This table brings together 11 crystals of two elements and their volume per atom, shear modulus, transverse speed of sound and density. The numbers come from PET-MAD-S 1.6+D3(BJ) calculations run in UPET 0.3.1.

```
crystal,volume per atom (Å³),shear modulus (GPa),transverse speed of sound (km/s),density (g/cm³)
GaSb (zinc blende),28.414,29,2.27,5.60
Mg2Sn (antifluorite),25.125,34,3.03,3.69
HgS (zinc blende),25.713,10,1.18,7.51
SnC (zinc blende),15.942,86,3.54,6.81
Ge3N4 (Fd-3m),9.775,173,5.11,6.65
TaAs (I4_1md),17.025,100,2.83,12.48
Mg2Si (antifluorite),20.757,51,5.02,2.05
GaP (zinc blende),19.915,50,3.47,4.20
AlAs (zinc blende),22.584,40,3.27,3.75
GeC (wurtzite),11.809,148,4.99,5.95
AlP (zinc blende),20.238,48,4.50,2.38
```

Looking down the transverse speed of sound column, the largest value belongs to Ge3N4 (5.11 km/s) and the smallest to HgS (1.18 km/s). On the whole, crystals with a higher shear modulus also have a higher transverse speed of sound, though not every pair follows this. Not all crystals follow this pattern. The shear modulus is higher for TaAs (100 GPa) than for AlP (48 GPa), whereas the transverse speed of sound of TaAs (2.83 km/s) is lower than that of AlP (4.50 km/s).